### Results for single layers that contain sulfur: electron affinity, band gap, mean nearest-neighbour distance and ionisation energy

In GPAW, we ran PBEsol calculations on 7 single layers that contain sulfur. The table holds the resulting electron affinity, band gap, mean nearest-neighbour distance and ionisation energy.

| crystal | electron affinity (eV) | band gap (eV) | mean nearest-neighbour distance (Å) | ionisation energy (eV) |
|---|---|---|---|---|
| Pb8SeS7 | 3.0 | 1.44 | 2.674 | 4.39 |
| Sc2Sb2Te3S3 | 4.3 | 0.81 | 2.674 | 5.09 |
| ZrSnSe2S2 | 6.2 | 0.00 | 2.603 | 6.29 |
| Ga2InSe2S | 4.0 | 1.92 | 2.437 | 5.93 |
| Pb4SO3 | 2.8 | 1.51 | 2.360 | 4.27 |
| CaAl2S4 | 3.7 | 1.66 | 2.296 | 5.35 |
| InSiS3 | 4.3 | 1.99 | 2.248 | 6.34 |

Of all crystals in the table, InSiS3 has the highest ionisation energy (6.34 eV), and Pb4SO3 has the lowest ionisation energy (4.27 eV). On the whole, the ionisation energy rises with the electron affinity: where the electron affinity is larger, the ionisation energy is mostly higher too. One exception is Sc2Sb2Te3S3, whose electron affinity of 4.3 eV is larger than the 4.0 eV of Ga2InSe2S, whilst its ionisation energy, 5.09 eV, is lower than 5.93 eV.